# Computed mean nearest-neighbour distance, formation energy and density of crystals that contain antimony

We calculated mean nearest-neighbour distance, formation energy and density for 16 crystals that contain antimony. The method was PBE. The program was VASP. The results are listed below. Unlike the other columns, the mean atomic mass needs no calculation. It is fixed by the formula. Volumes from PBE tend to be a little too large. As a result, densities tend to be a little too low. Whether all of these crystals can be made is not shown by these calculations. Some have never been made.

\begin{tabular}{lrrrrr}
\hline
crystal & structure & mean nearest-neighbour distance (Å) & formation energy (eV/atom) & mean atomic mass (u) & density (g/cm³) \\
\hline
Na6BiSbO8 & P2 & 2.165 & -1.5273 & 37 & 4.69 \\
YInSb2N4 & Pmm2 & 2.274 & 0.0258 & 63 & 6.97 \\
Ta3SbS10 & Pm & 2.353 & -0.4906 & 70 & 4.22 \\
Al4GaSbP4 & Cm & 2.411 & -0.4572 & 42 & 3.13 \\
Ga7Sb3AsP3 & R3 & 2.461 & -0.2591 & 73 & 4.89 \\
GaIn3SbP3 & R3m & 2.529 & -0.1820 & 79 & 4.79 \\
TaSbSe5 & P2/m & 2.566 & -0.2238 & 100 & 4.29 \\
AlGa5Sb4As2 & C2 & 2.569 & -0.2190 & 84 & 5.04 \\
Ga3In2Sb2As3 & Imm2 & 2.612 & -0.1978 & 91 & 5.27 \\
Ga4Sb3As & P-4m2 & 2.630 & -0.1853 & 90 & 5.24 \\
RhSb3 & Im-3 & 2.642 & -0.3929 & 117 & 7.57 \\
Al4In4Sb5As3 & P3m1 & 2.674 & -0.1613 & 88 & 4.74 \\
Ta3Nb3Sb2 & R-3 & 2.717 & -0.1918 & 133 & 11.92 \\
TaNb3Sb4 & Pmm2 & 2.805 & -0.1154 & 118 & 9.17 \\
ScAl2Sb3 & P-6m2 & 2.880 & -0.2146 & 77 & 5.23 \\
Cs2La2Sb2O & Imm2 & 2.891 & -1.0711 & 115 & 5.30 \\
\hline
\end{tabular}

The density ranges from 3.13 g/cm³ for Al4GaSbP4 to 11.92 g/cm³ for Ta3Nb3Sb2. Where the mean atomic mass is higher, the density is usually higher too. Compare TaSbSe5 with YInSb2N4. The mean atomic mass of TaSbSe5, 100 u, is higher than the 63 u of YInSb2N4. The density of TaSbSe5, 4.29 g/cm³, is lower than the 6.97 g/cm³ of YInSb2N4. This goes against the tendency. Density equals mean atomic mass over volume per atom. The atoms of TaSbSe5 are heavier than those of YInSb2N4. They also take up more room, at 38.59 Å³ against 14.99 Å³. The volume wins, so TaSbSe5 is the less dense crystal.